Longitudinal speed of sound, formation energy and shear modulus in crystals of space group Pmm2

Listed here are 9 crystals of space group Pmm2 with their longitudinal speed of sound, formation energy and shear modulus, as calculated with PBEsol in the unnamed plane-wave code.

| crystal | longitudinal speed of sound (km/s) | formation energy (eV/atom) | shear modulus (GPa) |
|---|---|---|---|
| TaVN2 | 7.809 | -1.30 | 255.16 |
| Nb3MoN4 | 8.403 | -1.08 | 198.39 |
| Mg3Cd3SeS5 | 5.364 | -0.98 | 42.62 |
| Ti2TaMoSi4 | 5.992 | -0.47 | 53.87 |
| Al3InSbAsP2 | 5.460 | -0.32 | 35.50 |
| CuIrWMo | 5.391 | -0.03 | 121.36 |
| InCuAg2 | 3.846 | 0.00 | 26.58 |
| YZrHf2 | 4.016 | 0.08 | 50.21 |
| SiSn | 4.684 | 0.15 | 30.06 |

Where one crystal has a higher formation energy than another, its longitudinal speed of sound is usually lower. The longitudinal speed of sound of Al3InSbAsP2 is higher than that of Mg3Cd3SeS5 (5.460 km/s against 5.364 km/s), even though Al3InSbAsP2 has the higher formation energy (-0.32 eV/atom against -0.98 eV/atom). No crystal here exceeds the formation energy of SiSn, which is 0.15 eV/atom, and none falls below that of TaVN2, which is -1.30 eV/atom.